Table of bulk modulus, volume per atom and Young's modulus for crystals of space group Pm

The table below lists the bulk modulus, volume per atom and Young's modulus of 14 crystals of space group Pm, all of which I calculated with SevenNet-l3i5 in SevenNet 0.13.0.

| crystal | bulk modulus (GPa) | volume per atom (Å³) | Young's modulus (GPa) |
|---|---|---|---|
| NiPt3Si2Ge2 | 155.5 | 15.25 | 85.4 |
| Cu4BiAs3S4 | 55.5 | 20.91 | 45.2 |
| Co2Pt2Si3Ge | 164.7 | 13.76 | 128.0 |
| SiGeSnN4 | 118.8 | 13.21 | 147.5 |
| In6SbAs3P2 | 47.2 | 29.60 | 59.3 |
| Hf2Ta3MnSb2 | 153.6 | 19.10 | 124.5 |
| NiPd3Si3Ge | 153.8 | 14.73 | 91.3 |
| HfTiV2O8 | 99.2 | 17.87 | 63.6 |
| Pd4Si3Ge | 145.6 | 15.53 | 90.4 |
| InCu2Ag | 99.0 | 15.95 | 53.6 |
| NiPd2IrSi4 | 165.4 | 14.28 | 115.0 |
| Ti2Ta3NbC6 | 295.0 | 10.94 | 437.0 |
| Li4Ta3NbGe4O20 | 98.7 | 12.67 | 120.8 |
| Na2TaNbO6 | 150.6 | 12.86 | 95.3 |

No crystal here exceeds the volume per atom of In6SbAs3P2, which is 29.60 Å³, and none falls below that of Ti2Ta3NbC6, which is 10.94 Å³. A higher Young's modulus mostly goes with a smaller volume per atom in this table. The volume per atom of Hf2Ta3MnSb2 is larger than that of NiPt3Si2Ge2 (19.10 Å³ against 15.25 Å³), even though Hf2Ta3MnSb2 has the higher Young's modulus (124.5 GPa against 85.4 GPa). Taking only the 3 crystals that contain niobium, I get a mean volume per atom of 12.16 Å³. For the rest the mean is 17.29 Å³.